Point defects in crystals that contain oxygen: calculated maximum atomic spin moment and maximum gap near the Fermi level

We compute the maximum atomic spin moment and maximum gap near the Fermi level of 11 point defects in crystals that contain oxygen with r2SCAN+rVV10, using the unnamed plane-wave code, and collect the results in the table below. Before computing these values, we optimize the structures with r2SCAN.

```
crystal     crystal structure                                             defect  max. spin moment of an atom (μB)  max. gap near the Fermi level (eV)
Li2CuWMoO8                 P1  Cu-on-Li antisite (site 2 of 2), cell of 26 atoms                             0.513                                 0.9
BiVO4                  I4_1/a        middle pair of Cl dopants, cell of 24 atoms                             0.699                                 1.5
Na2NiO2                  Immm                         Cu-doped, cell of 35 atoms                             0.617                                 1.0
MnHO2                  P2_1/c                          N-doped, cell of 32 atoms                             3.236                                 0.6
LiSiBO4                   I-4                         Sn-doped, cell of 35 atoms                             0.113                                 3.5
MgO                  wurtzite                                            2.78% N                             0.613                                 2.0
Ga2O3                    C2/m         Ga vacancy (6-fold site), cell of 29 atoms                             0.684                                 2.1
LiCr3O8                  Pnnm                         Mg-doped, cell of 48 atoms                             2.329                                 1.1
Mg2ZnO3                  P2/m                         Li-doped, cell of 48 atoms                             0.085                                 3.7
Sc3GaO6                   R-3                         Pb-doped, cell of 40 atoms                             0.169                                 2.2
Al5HO8                 P6_3mc                         Ge-doped, cell of 28 atoms                             0.176                                 2.7
```

- The table spans maximum atomic spin moment values between 0.085 μB, for Li-doped Mg2ZnO3, and 3.236 μB, for N-doped MnHO2.
- The maximum gap near the Fermi level and the maximum atomic spin moment run in opposite directions: where the maximum gap near the Fermi level is larger, the maximum atomic spin moment is usually smaller.
- Compared with the Cu-on-Li antisite in Li2CuWMoO8, BiVO4 (middle pair of Cl dopants) has a larger maximum gap near the Fermi level (1.5 eV against 0.9 eV), yet a larger maximum atomic spin moment (0.699 μB against 0.513 μB), contrary to the trend.